Below are the maximum atomic spin moment, band gap on the k-point mesh and formation energy of 12 crystals of space group C2/m that contain fluorine. They come from PBE+U calculations in VASP. A gap below 0.1 eV counts as zero.

```
crystal      max. spin moment of an atom (μB)  gap on the k-point mesh (eV)  formation energy (eV/atom)
Rb2V3AgF12                               1.90                           2.0                       -3.01
K2LiFe3F12                               4.42                           3.2                       -2.83
LiTi2VF11                                2.56                           0.4                       -3.51
Li2MnCoF7                                3.88                           1.1                       -2.74
Rb2LiCo3F12                              3.26                           1.9                       -2.58
Cs2NiF5                                  2.29                           2.3                       -2.54
Hf2MnAg2F14                              4.47                           0.0                       -3.15
K2MnF5                                   3.83                           0.9                       -2.98
NaTi2NiF11                               1.85                           3.7                       -3.36
Ba2Mg2MnF10                              4.67                           4.8                       -3.81
RbKFeF5                                  4.40                           4.1                       -2.92
KZnCoF6                                  3.25                           1.4                       -2.56
```

The formation energy is highest for Cs2NiF5, at -2.54 eV/atom, and lowest for Ba2Mg2MnF10, at -3.81 eV/atom. Formation energy and maximum atomic spin moment vary without a clear pattern across the table. The formation energy of Rb2V3AgF12 (-3.01 eV/atom) is close to that of K2MnF5 (-2.98 eV/atom). The maximum atomic spin moment, however, is 1.90 μB for Rb2V3AgF12 and 3.83 μB for K2MnF5.